# Results: mean nearest-neighbour distance and minimum direct gap of films with (110) faces

Below are the mean nearest-neighbour distance and minimum direct gap of 15 films with (110) faces. Every value was computed with PBEsol using VASP.

| crystal | crystal structure | film | mean nearest-neighbour distance (Å) | minimum direct gap (eV) |
|---|---|---|---|---|
| BN(110) | zinc blende | 7.7 Å | 1.51 | 3.0 |
| LuVO4(110) | I4_1/amd | 9.9 Å | 1.79 | 2.7 |
| AlN(110) | zinc blende | 10.8 Å | 1.86 | 2.7 |
| Al5In2N7(110) | – | 11 Å, In at the surface | 1.91 | 0.4 |
| SnO2(110) | I4_1/amd | 5.7 Å | 1.98 | 2.0 |
| Zr3Hf2O10(110) | – | 7 Å, Hf at the surface | 1.98 | 3.4 |
| Ga5As3P2(110) | – | 10 Å, P at the surface | 2.40 | 1.1 |
| InP(110) | zinc blende | 16.6 Å | 2.53 | 1.0 |
| SrMgSe2(110) | P4/mmm | 11.8 Å | 2.79 | 1.1 |
| In5Bi2Sb3(110) | – | 12 Å, Bi at the surface | 2.82 | 0.5 |
| BaSrS2(110) | – | 8 Å, Ba at the surface | 2.94 | 2.1 |
| NaI(110) | rock salt | 4.5 Å | 3.02 | 3.5 |
| SrTe(110) | – | 9 Å, Sr at the surface | 3.21 | 1.8 |
| RbBr(110) | CsCl type | 17.3 Å | 3.50 | 3.7 |
| CsI(110) | rock salt | 13.5 Å | 3.75 | 3.5 |

In this set, Al5In2N7(110) has the smallest minimum direct gap, at 0.4 eV, and RbBr(110) the largest minimum direct gap, at 3.7 eV. The table shows no clear relationship between the minimum direct gap and the mean nearest-neighbour distance. The 3 crystals that contain indium have a mean minimum direct gap of 0.6 eV, compared with 2.6 eV for the rest.